**A computational survey of minimum direct gap, electron affinity, mean nearest-neighbour distance and ionisation energy in films with (11-20) faces**

Here I report calculated minimum direct gap, electron affinity, mean nearest-neighbour distance and ionisation energy for 11 films with (11-20) faces. All values come from PBE calculations carried out in VASP 6.6.1.

| crystal | crystal structure | film | minimum direct gap (eV) | electron affinity (eV) | mean nearest-neighbour distance (Å) | ionisation energy (eV) |
|---|---|---|---|---|---|---|
| Li4BrCl3(11-20) | R-3m | 3.7 Å | 4.94 | 1.9 | 2.31 | 6.9 |
| ScInO3(11-20) | R3c | 5.5 Å | 1.92 | 4.6 | 2.05 | 6.5 |
| Zn2SeS(11-20) | P3m1 | 7.9 Å | 2.33 | 3.7 | 2.34 | 6.0 |
| Al5As2P3(11-20) | R3m | 4.0 Å | 2.22 | 3.7 | 2.33 | 5.9 |
| Al3Ga2As2P3(11-20) | R3m | 4.0 Å | 2.06 | 3.7 | 2.34 | 5.7 |
| InAlN2(11-20) | – | 7 Å, Al at the surface | 1.06 | 4.4 | 1.91 | 5.5 |
| Ga2AsN(11-20) | R3m | 3.6 Å | 2.14 | 3.5 | 2.01 | 5.4 |
| Hg3TeSeS(11-20) | P3m1 | 6.7 Å | 0.73 | 4.6 | 2.63 | 5.3 |
| HgZnTe2(11-20) | R3m | 9.1 Å | 1.01 | 4.1 | 2.69 | 5.1 |
| Ga4As3P(11-20) | R3m | 8.0 Å | 1.31 | 3.9 | 2.43 | 5.0 |
| TiSiC2(11-20) | P6_3mc | 8.0 Å | 0.94 | 3.4 | 1.89 | 4.3 |

At the upper end of the ionisation energy values lies Li4BrCl3(11-20) with 6.9 eV. At the lower end lies TiSiC2(11-20) with 4.3 eV. Crystals with a higher ionisation energy tend to have a larger minimum direct gap as well. Compare ScInO3(11-20) and Al5As2P3(11-20). The ionisation energy of ScInO3(11-20) is higher (6.5 eV against 5.9 eV), but its minimum direct gap is smaller (1.92 eV against 2.22 eV), contrary to the tendency. I find another exception in Hg3TeSeS(11-20) and Ga4As3P(11-20). With 5.3 eV against 5.0 eV, Hg3TeSeS(11-20) has the higher ionisation energy, but its minimum direct gap is smaller than that of Ga4As3P(11-20), at 0.73 eV compared with 1.31 eV.